Calculated effective hole mass, effective electron mass, volume per atom and band gap for crystals that contain silicon

What follows is a table of effective hole mass, effective electron mass, volume per atom and band gap for 9 crystals that contain silicon, all of it calculated with BLYP in SIESTA. With BLYP, volumes usually come out slightly larger than measured ones, which makes the densities slightly too low.

```
crystal,hole mass (mₑ),electron mass (mₑ),volume per atom (Å³),band gap (eV)
SiC (wurtzite),0.7,0.389,11.00,2.710
ScTaPd2Si2 (R3m),1.0,1.103,18.85,0.661
MgZn3Si4N8 (P1),1.2,0.317,10.98,3.333
HfSi3PbO9 (P-6c2),1.3,1.721,14.45,3.539
Mg3ZnSi4N8 (P1),1.3,0.331,11.13,3.623
SiGeN2O (Cc),2.2,0.507,13.55,3.314
SiO2 (Fddd),2.5,0.660,14.36,5.507
SrHfSi3O9 (P-6c2),2.7,0.489,14.26,4.749
SiGeO4 (P2_1),2.9,0.652,15.17,3.490
```

I see a general tendency for the band gap to be larger when the effective hole mass is larger. It is a tendency, not a law. SiGeO4 and Mg3ZnSi4N8 break the pattern. With 2.9 mₑ, SiGeO4 has the larger effective hole mass (against 1.3 mₑ for Mg3ZnSi4N8), while its band gap of 3.490 eV is smaller than the 3.623 eV of Mg3ZnSi4N8. The largest band gap in the table belongs to SiO2, at 5.507 eV, and the smallest to ScTaPd2Si2, at 0.661 eV. Splitting the table in two, I get a mean band gap of 4.120 eV for the 5 crystals that contain oxygen and of 2.582 eV for the rest.